For 8 sulfur-doped crystals, the substitution energy and gap between filled and empty levels given below were calculated with PBEsol using the unnamed plane-wave code.

```
crystal	crystal structure	defect	substitution energy (eV)	gap between filled and empty levels (eV)
BaCd2P2	P-3m1	S-doped, cell of 30 atoms	-0.4	0.000
TaP	I4_1md	S-doped, cell of 36 atoms	-0.2	0.000
AlGa3P2N2	Cm	S-doped, cell of 32 atoms	-0.1	0.000
CdGeAs2	I-42d	S-doped, cell of 32 atoms	-0.1	0.000
ZnSnP2	I-42d	S-doped, cell of 32 atoms	0.1	0.000
CsHClF	Ima2	S-doped, cell of 32 atoms	3.2	0.618
SrSiO3	C2/c	S-doped, cell of 30 atoms	3.3	4.120
Ca2Ta2O7	Fd-3m	S-doped, cell of 44 atoms	4.5	1.874
```

The gap between filled and empty levels and the substitution energy tend to rise together in this table. S-doped SrSiO3 has a larger gap between filled and empty levels than S-doped Ca2Ta2O7 (4.120 eV against 1.874 eV), yet its substitution energy is lower, at 3.3 eV against 4.5 eV. The 4 crystals that contain phosphorus have a mean substitution energy of −0.2 eV. For the others, the mean is 2.7 eV. S-doped Ca2Ta2O7 shows the highest substitution energy in the table (4.5 eV), while S-doped BaCd2P2 shows the lowest substitution energy (−0.4 eV). The defects considered carry no charge, and the reference for their energies is exchange of atoms with the pure elements.